The table lists the volume per atom and density of 11 crystals of space group P2/m, as calculated with PBE in VASP 6.6.1. The mean atomic mass is derived from the formula of each crystal rather than calculated.

```
crystal   mean atomic mass (u)  volume per atom (Å³)  density (g/cm³)
PbAs2                      119                  28.2             7.02
Bi2S3                      103                  26.9             6.35
La2O                        98                  23.1             7.03
Nb2PdSe4                    87                  20.7             6.98
Ca2H5                       12                  19.8             1.02
Hf4C                       145                  19.1            12.61
LaZrO3F                     50                  13.5             6.08
SrTi2O4                     35                  13.3             4.39
HfSiO4                      45                  12.2             6.13
SrAlO4                      30                  12.0             4.12
Be16H                        9                   7.7             1.85
```

Among the listed crystals, the volume per atom is largest for PbAs2, at 28.2 Å³, and smallest for Be16H, at 7.7 Å³. Crystals with a larger volume per atom tend to have a higher mean atomic mass as well. An exception is found for La2O and Hf4C: the volume per atom of La2O is larger (23.1 Å³ against 19.1 Å³), yet its mean atomic mass is lower (98 u against 145 u).